Computed mean nearest-neighbour distance and surface energy for films with (010) faces that contain tungsten

Using PET-MAD-S 1.6 as implemented in UPET, we computed the mean nearest-neighbour distance and surface energy of 6 films with (010) faces that contain tungsten. The table below summarizes these values.

```
crystal         crystal structure    film  mean nearest-neighbour distance (Å)  surface energy (J/m²)
W2MoSi5Ge(010)                 Cm   4.6 Å                                 2.53                   2.13
W2SiGe3(010)                 Amm2   7.0 Å                                 2.59                   1.68
WP2(010)                   Cmc2_1   5.6 Å                                 2.30                   1.22
NbWO4(010)                   Cmmm   3.5 Å                                 1.96                   1.58
WMo(010)                     Cmmm  18.0 Å                                 2.70                   3.24
TaW(010)                     Cmm2   9.2 Å                                 2.72                   2.97
```

In general, the mean nearest-neighbour distance is larger where the surface energy is higher, although the trend is not strict. An exception is W2MoSi5Ge(010): its surface energy is higher than that of W2SiGe3(010) (2.13 J/m² against 1.68 J/m²), yet its mean nearest-neighbour distance is smaller (2.53 Å against 2.59 Å).